For 12 point defects in crystals that contain silicon, change in volume per atom and density of states near the Fermi level were calculated with PBE using VASP 6.6.1. The results are given below.

```
crystal     crystal structure                                           defect  change in volume (%)  DOS within 0.4 eV of the Fermi level (states/eV per atom)
LaPt2Si2               P4/nmm                                           25% Pd                   0.0                                                      0.486
PtIrSi2                P2_1/m                                         6.25% Ga                   0.5                                                      0.176
WSi2                   I4/mmm                                           20% Ti                   0.5                                                      0.272
Zr3Cu4Si2               P-62m                                           25% As                   0.6                                                      0.426
Ti4Si3Ge                 P2/m  16.7% Al, −1% biaxial strain in the (001) plane                   1.1                                                      0.643
LaPd2Si2               I4/mmm  25% Al, +1.5% biaxial strain in the (001) plane                   1.3                                                      0.606
Ni3PdSi4                   Pm                                         8.33% Pt                   1.6                                                      0.310
HfTiMo2Si4               Pmm2                                           25% Ge                   1.8                                                      0.624
Co3NiSi8                 Cmmm                                         12.5% Ge                   2.2                                                      0.300
Si2Ge2C                   R3m                       Bi-doped, cell of 30 atoms                   2.3                                                      0.228
TiSi                     Cmmm                                           25% Ge                   2.9                                                      0.644
CoNi3Si8                Pm-3m                       Pt-doped, cell of 24 atoms                   3.1                                                      0.227
```

Of all entries, TiSi with 25% Ge shows the highest density of states near the Fermi level (0.644 states/eV per atom) and PtIrSi2 with 6.25% Ga the lowest (0.176 states/eV per atom). Within this set, density of states near the Fermi level does not follow change in volume per atom in any clear way. Averaged over the 3 entries that contain titanium, the density of states near the Fermi level is 0.637 states/eV per atom, compared with 0.337 states/eV per atom for the rest.